**Calculated volume per atom and density of states near the Fermi level for crystals that contain thallium**

So what's in the table: 7 crystals that contain thallium, with volume per atom and density of states near the Fermi level for each, worked out using rev-vdW-DF2 in CP2K 2026.2.

```
crystal              volume per atom (Å³)  DOS within 0.2 eV of the Fermi level (states/eV per atom)
TaTlSe4 (P-6m2)                     24.46                                                       0.84
Rb2TlWF6 (Fm-3m)                    20.62                                                       1.59
Rb2GaTlCl6 (P4/mmm)                 30.74                                                       0.19
Na2TlWF6 (Fm-3m)                    20.67                                                       1.46
K2TlWF6 (Fm-3m)                     20.46                                                       1.55
Rb2AlTlCl6 (P4/mmm)                 31.52                                                       0.11
Lu2TlAg (Heusler)                   23.86                                                       0.72
```

- The range of density of states near the Fermi level runs from 0.11 states/eV per atom for Rb2AlTlCl6 up to 1.59 states/eV per atom for Rb2TlWF6.
- Volume per atom and density of states near the Fermi level mostly pull in opposite directions in this table.
- It doesn't hold for TaTlSe4 compared with Lu2TlAg. Its volume per atom is larger (24.46 Å³ against 23.86 Å³), yet its density of states near the Fermi level, at 0.84 states/eV per atom, is higher than that of Lu2TlAg, at 0.72 states/eV per atom.
- Of the crystals listed, 3 contain tungsten. Their density of states near the Fermi level averages 1.53 states/eV per atom, against 0.46 states/eV per atom for the remaining ones.